A table of crystals of space group P4/mmm: net spin moment per atom and density of states near the Fermi level

Using r2SCAN in VASP, we calculated the net spin moment per atom and density of states near the Fermi level of 12 crystals of space group P4/mmm, and the results are collected in the table below. The structures used here come from an earlier relaxation with PBEsol, a different method from the one used for the values.

```
crystal     net moment per atom (μB)  DOS within 0.2 eV of the Fermi level (states/eV per atom)
La2ScRuO6                        0.1                                                        0.2
La2GaRuO6                        0.1                                                        0.2
CoCu6Pt                          0.2                                                        0.4
FePd6Sb                          0.6                                                        0.5
SrZrFe2O6                        0.6                                                        0.4
BaMn2SnO6                        0.6                                                        0.2
Co2NiPt4Ir                       0.7                                                        0.7
ZnFeO2                           0.9                                                        0.3
CoPd                             1.2                                                        0.8
VCo4Ru5                          1.2                                                        1.1
Fe6PtGe                          2.0                                                        0.6
MnFe6Ge                          2.1                                                        0.7
```

The 5 crystals that contain oxygen have a mean density of states near the Fermi level of 0.3 states/eV per atom, against 0.7 states/eV per atom for the rest. On the whole, crystals with a higher density of states near the Fermi level also have a larger net spin moment per atom, though the rule is not strict. One pair that breaks the pattern is FePd6Sb and ZnFeO2. Although FePd6Sb has a higher density of states near the Fermi level (0.5 states/eV per atom, compared with 0.3 states/eV per atom for ZnFeO2), its net spin moment per atom is smaller (0.6 μB, compared with 0.9 μB).